We calculated the distance to the site's neighbours, maximum gap near the Fermi level and change in volume per atom of 6 point defects in crystals that contain phosphorus with LDA, using GPAW. The results are listed below.

```
crystal	crystal structure	defect	mean distance to neighbours (Å)	max. gap near the Fermi level (eV)	change in volume (%)
Al2AsP	P-4m2	S-doped, cell of 32 atoms	2.418	1.02	-1.23
NaGe3P3	Pmc2_1	Ca-doped, cell of 28 atoms	2.930	0.72	-0.38
AlIn2AsP2	I-4m2	Ge-doped, cell of 30 atoms	2.546	0.80	0.10
GaP	zinc blende	Se-doped, cell of 32 atoms	2.508	1.30	1.02
Ga3As2P	Imm2	S-doped, cell of 30 atoms	2.442	0.68	1.15
Al6As5P	Cm	Sb-doped, cell of 24 atoms	2.563	1.05	2.08
```

In this table the change in volume per atom and the maximum gap near the Fermi level show no clear relation. Se-doped GaP has the largest maximum gap near the Fermi level in the table, 1.30 eV, and S-doped Ga3As2P has the smallest maximum gap near the Fermi level, 0.68 eV.